Computed density, volume per atom, density of states near the Fermi level and maximum zone-centre phonon frequency without LO shift for crystals that contain indium

Calculations with vdW-DF-cx in SIESTA were carried out for 7 crystals that contain indium. The resulting density, volume per atom, density of states near the Fermi level and maximum zone-centre phonon frequency without LO shift are summarized in the table.

```
crystal             density (g/cm³)  volume per atom (Å³)  DOS within 0.2 eV of the Fermi level (states/eV per atom)  max. phonon at Γ, no LO shift (cm⁻¹)
HfIn (CsCl type)              11.39                 21.38                                                      1.229                                149.57
InAuSe2 (R3m)                  8.46                 23.06                                                      0.258                                161.99
ZrIn (CsCl type)               7.83                 21.85                                                      1.284                                175.01
LaIn3 (Cu3Au type)             7.57                 26.50                                                      0.527                                138.43
MgIn3 (Cu3Au type)             6.23                 24.58                                                      0.393                                162.67
In2O (Pn-3m)                   6.05                 22.49                                                      0.564                                295.62
ScInGeS (P3m1)                 4.42                 24.82                                                      0.227                                276.93
```

The maximum zone-centre phonon frequency without LO shift is highest for In2O (295.62 cm⁻¹) and lowest for LaIn3 (138.43 cm⁻¹). Across the table, a higher density mostly coincides with a lower maximum zone-centre phonon frequency without LO shift. The tendency does not hold for InAuSe2 and LaIn3. With a density of 8.46 g/cm³, InAuSe2 exceeds LaIn3 (7.57 g/cm³), but its maximum zone-centre phonon frequency without LO shift, 161.99 cm⁻¹, is higher than that of LaIn3, 138.43 cm⁻¹.